### Calculated mean nearest-neighbour distance, band gap and surface energy for films that contain oxygen

For 7 films that contain oxygen, the mean nearest-neighbour distance, band gap and surface energy were calculated with PBE using VASP, and the results are given below.

```
crystal,crystal structure,film,mean nearest-neighbour distance (Å),band gap (eV),surface energy (J/m²)
AlNO4(100),I-4,9.2 Å,1.4165,2.693,-0.719
Li2O(111),antifluorite,8.0 Å,1.9976,2.925,0.532
MgO(0001),P6_3/mmc,10.6 Å,2.0308,3.321,0.793
GaCuO2(11-20),P6_3/mmc,6.0 Å,1.8683,0.720,0.798
AlGaO3(0001),R-3,8.9 Å,1.8734,3.452,0.912
LaAlO3(100),I4/mcm,8.1 Å,1.9763,3.673,1.157
SnO2(100),Pbcn,4.8 Å,2.0016,1.335,1.390
```

No clear relation between mean nearest-neighbour distance and band gap was seen in this table. Averaged over the 3 crystals that contain aluminium, the band gap was 3.273 eV. For the remaining crystals the mean was 2.075 eV. LaAlO3(100) had the largest band gap in the table (3.673 eV), and GaCuO2(11-20) had the smallest band gap (0.720 eV). GaCuO2(11-20) and AlGaO3(0001) had nearly the same mean nearest-neighbour distance (1.8683 Å and 1.8734 Å), but their band gap differed clearly (0.720 eV against 3.452 eV).